Runs with PBEsol in the unnamed code give the Poisson's ratio and shear modulus of 21 crystals that contain niobium shown below. Calculations like these leave open whether each crystal can actually be made. Some are purely hypothetical.

```
crystal        structure  Poisson's ratio  shear modulus (GPa)
Nb2F                Fmmm            0.342                 55.4
TaNb2Ge6            C222            0.207                117.8
Zr3NbO8             Pmmm            0.323                105.0
TiTa8NbMo2           P-1            0.355                 65.9
NbV2Si6             C222            0.182                150.2
NbNiSi      half-Heusler            0.322                 77.5
Zr3Ti2NbN6          C2/m            0.251                169.3
NbAlWC             P-6m2            0.238                130.5
TiNbN2              Pmm2            0.243                186.9
Nb3Si              Pm-3n            0.298                 91.2
NbAg4               I4/m            0.379                 37.4
Ba2NbFeO6         P4/mmm            0.237                 88.7
Nb5Mo3            P4/mmm            0.345                 75.3
Nb2Mo              P-3m1            0.377                 56.6
TiTaNbC3            Imm2            0.215                219.3
NbCo2        cubic Laves            0.286                130.4
YNbO4               C2/c            0.309                 67.5
HfTa2Nb2C5          Imm2            0.213                223.3
NbMo2Si6            C222            0.195                160.1
LaNbSe4             C2/c            0.342                 21.5
NbAl5Ir2          I4/mmm            0.240                104.2
```

Of all entries, LaNbSe4 shows the lowest shear modulus, 21.5 GPa, and HfTa2Nb2C5 the highest shear modulus, 223.3 GPa. As a rule, where the shear modulus is higher, the Poisson's ratio is lower. Compare TiNbN2 with TaNb2Ge6: the shear modulus of TiNbN2 is higher at 186.9 GPa (against 117.8 GPa), but its Poisson's ratio of 0.243 is higher than the 0.207 of TaNb2Ge6. The crystals Zr3NbO8 and NbAl5Ir2 have nearly the same shear modulus, 105.0 GPa and 104.2 GPa, but clearly different Poisson's ratios, 0.323 and 0.240. Averaged over the 3 crystals that contain carbon, the shear modulus is 191.0 GPa. The others average 97.8 GPa.